# Results for films that contain iron: work function, density of states near the Fermi level and net spin moment per atom

Below are the work function, density of states near the Fermi level and net spin moment per atom of 17 films that contain iron, all calculated with PBEsol using VASP 6.6.1.

| crystal | crystal structure | film | work function (eV) | DOS within 0.2 eV of the Fermi level (states/eV per atom) | net moment per atom (μB) |
|---|---|---|---|---|---|
| Fe3NiSi2(010) | Amm2 | 3.9 Å | 4.731 | 0.66 | 0.965 |
| FeCoB2(100) | I-4m2 | 4.4 Å | 5.030 | 0.70 | 0.439 |
| FeCo(010) | Cmmm | 10.0 Å | 5.027 | 0.95 | 2.183 |
| MnFe2(001) | Fmmm | 11.9 Å | 5.003 | 1.26 | 1.728 |
| CrFeB2(010) | Pmc2_1 | 12.2 Å | 4.604 | 0.71 | 0.601 |
| Ta2Fe7(001) | – | 13 Å, Ta at the surface | 4.937 | 1.05 | 1.662 |
| Mn2Fe3Co4Ni6(100) | – | 11 Å, Mn at the surface | 4.343 | 1.04 | 1.739 |
| Fe2PdRu(110) | P4/mmm | 8.4 Å | 4.838 | 1.46 | 1.766 |
| Al2Fe3Co5(110) | – | 10 Å, Al at the surface | 4.779 | 0.59 | 1.426 |
| Fe3NiB2(110) | Fmm2 | 7.2 Å | 4.540 | 0.69 | 1.065 |
| MnFeGe2(100) | P2_1 | 13.9 Å | 4.308 | 0.72 | 0.900 |
| Fe2CoNiB2(110) | Fmm2 | 3.6 Å | 4.554 | 0.86 | 0.947 |
| Fe2CoAu(110) | Pmmm | 6.4 Å | 4.969 | 1.16 | 1.800 |
| FeCoP(001) | Pnma | 6.5 Å | 4.608 | 0.79 | 0.683 |
| FeCo3(001) | – | 8 Å, Fe at the surface | 5.183 | 1.09 | 1.876 |
| FeNi(110) | P4/mmm | 5.1 Å | 4.715 | 1.26 | 1.751 |
| Al5FeCu4(010) | C2/m | 4.0 Å | 4.590 | 0.58 | 0.145 |

Where the density of states near the Fermi level is higher, the net spin moment per atom is mostly larger too. An exception to this is MnFe2(001). Its density of states near the Fermi level (1.26 states/eV per atom) is higher than that of FeCo(010) (0.95 states/eV per atom), yet its net spin moment per atom (1.728 μB) is smaller than the 2.183 μB of FeCo(010). The highest density of states near the Fermi level in the table belongs to Fe2PdRu(110) (1.46 states/eV per atom), the lowest to Al5FeCu4(010) (0.58 states/eV per atom). Al2Fe3Co5(110) and Al5FeCu4(010) have nearly the same density of states near the Fermi level (0.59 states/eV per atom and 0.58 states/eV per atom) but clearly different values of the net spin moment per atom (1.426 μB and 0.145 μB).